# Results for films that contain cobalt: maximum atomic spin moment and work function

Calculations with r2SCAN, performed in the unnamed plane-wave code, provide the maximum atomic spin moment and work function of the 12 films that contain cobalt tabulated below. The underlying structures are those obtained from an earlier relaxation with PBEsol.

| crystal | crystal structure | film | max. spin moment of an atom (μB) | work function (eV) |
|---|---|---|---|---|
| CoCu3(001) | Cmcm | 7.0 Å | 1.966 | 4.5 |
| FeCo3(11-20) | P-6m2 | 7.4 Å | 3.072 | 4.3 |
| CoRh(001) | – | 8 Å, Co at the surface | 2.199 | 4.6 |
| CoCu2(110) | I4/mmm | 6.9 Å | 1.979 | 4.5 |
| Fe2Co(010) | Fmmm | 9.9 Å | 2.950 | 4.9 |
| FeCo(001) | – | 8 Å, Fe at the surface | 3.068 | 4.9 |
| FeCo5(11-20) | P-6m2 | 4.9 Å | 3.085 | 4.5 |
| FeCo2(11-20) | P-6m2 | 6.1 Å | 3.066 | 4.3 |
| CoCu2Ag(11-20) | P3m1 | 7.8 Å | 1.998 | 4.3 |
| FeCoNi(11-20) | P3m1 | 4.9 Å | 3.139 | 4.4 |
| CoAg(11-20) | WC type | 5.3 Å | 1.996 | 4.2 |
| Fe3CoNiPd(010) | Amm2 | 5.5 Å | 3.248 | 4.6 |

The maximum atomic spin moment ranges from 1.966 μB for CoCu3(001) to 3.248 μB for Fe3CoNiPd(010). Within this set, the work function shows no evident dependence on the maximum atomic spin moment. Averaged over the 7 crystals that contain iron, the maximum atomic spin moment is 3.090 μB. The average for the other crystals is 2.028 μB.